**Crystals of four elements, calculated density of states near the Fermi level and formation energy**

For 14 crystals of four elements, the density of states near the Fermi level and formation energy were computed at the PBEsol level in Quantum ESPRESSO 7.5 and are listed here. The column for mean atomic mass came from the formula alone, not from the calculations.

```
crystal       structure  mean atomic mass (u)  DOS within 0.2 eV of the Fermi level (states/eV per atom)  formation energy (eV/atom)
Fe2CoPt2Ru3        Pmm2                 108.0                                                       1.15                       0.060
AlIn2BAs4          P3m1                  70.9                                                       0.07                       0.042
Ga4InBi3P2          R3m                 108.3                                                       0.12                      -0.018
InGeBiTe4         I-4m2                 129.5                                                       0.38                      -0.072
Ga2In2AsN3          R3m                  60.8                                                       0.18                      -0.089
Zr3GaMo3Sn           R3                  93.7                                                       1.12                      -0.172
Co3WSi3Ge            R3                  64.7                                                       0.73                      -0.346
HfTiV2Si4           R3m                  55.1                                                       0.76                      -0.409
HfTi2NiSi4       P4/mmm                  55.7                                                       0.57                      -0.503
Hf3VWC5             R3m                  83.0                                                       0.33                      -0.688
TaMoCN             Pmm2                  75.7                                                       0.12                      -0.704
CsGaTeO            Pmm2                  86.6                                                       0.19                      -1.007
Rb2Cu2Br3Cl3         Cm                  64.4                                                       0.64                      -1.072
BaSrNb2O6        P4/mmm                  50.7                                                       0.25                      -2.945
```

We found no clear connection between the density of states near the Fermi level and the formation energy of these crystals.